Point defects in crystals that contain yttrium: distance to the site's neighbours, substitution energy and density of states near the Fermi level

Below are 16 point defects in crystals that contain yttrium with their distance to the site's neighbours, substitution energy and density of states near the Fermi level, each calculated with r2SCAN using the unnamed plane-wave code.

| crystal | crystal structure | defect | mean distance to neighbours (Å) | substitution energy (eV) | DOS within 0.4 eV of the Fermi level (states/eV per atom) |
|---|---|---|---|---|---|
| Th3YP8 | Pm | Se-doped, cell of 24 atoms | 3.0403 | -1.8 | 0.233 |
| Y3SnC | Pm-3m | S-doped, cell of 35 atoms | 2.5983 | -1.5 | 0.470 |
| Y2Al3SiSn | Cm | As-doped, cell of 28 atoms | 2.8872 | -1.1 | 0.270 |
| Y3Ti3Al2C2 | P4mm | In-doped, cell of 30 atoms | 3.1896 | -0.3 | 0.641 |
| Y2BiO2 | I4/mmm | F-doped, −0.75% biaxial strain in the (001) plane, cell of 25 atoms | 2.3347 | -0.1 | 0.112 |
| YSi2 | I4_1/amd | Ge-doped, cell of 30 atoms | 2.4428 | 0.1 | 0.408 |
| Y2Ga8Cu | P4/mmm | Ge-doped, cell of 33 atoms | 3.0389 | 0.2 | 0.333 |
| YRu2Si2 | I4/mmm | Ce-doped, cell of 25 atoms | 3.2282 | 0.2 | 0.648 |
| YC2 | I4/mmm | La-doped, cell of 24 atoms | 2.7251 | 0.4 | 0.261 |
| YMgAg | P-62m | Sr-doped, cell of 27 atoms | 3.3672 | 0.5 | 0.782 |
| YGe3 | Cmcm | Zr-doped, cell of 32 atoms | 2.9659 | 0.5 | 0.295 |
| Y5Si3 | P6_3/mcm | Ga-doped, cell of 32 atoms | 3.2224 | 0.5 | 0.566 |
| YSi3 | I4/mmm | Sn-doped, cell of 32 atoms | 2.7355 | 0.6 | 0.345 |
| Y3Pd4 | R-3 | Ni-doped, cell of 28 atoms | 2.8797 | 1.3 | 0.489 |
| YB2C2 | P4/mbm | Ta-doped, cell of 40 atoms | 2.6398 | 3.9 | 0.149 |
| YB4 | P4/mbm | Ga-doped, cell of 40 atoms | 1.9673 | 4.8 | 0.120 |

The density of states near the Fermi level ranges from 0.112 states/eV per atom for F-doped Y2BiO2 to 0.782 states/eV per atom for Sr-doped YMgAg. Crystals with a higher density of states near the Fermi level mostly have a larger distance to the site's neighbours. One exception: S-doped Y3SnC has a higher density of states near the Fermi level than Se-doped Th3YP8 (0.470 states/eV per atom against 0.233 states/eV per atom), while its distance to the site's neighbours is smaller (2.5983 Å against 3.0403 Å). The pure elements serve as the reservoir for exchanged atoms, and every defect is neutral.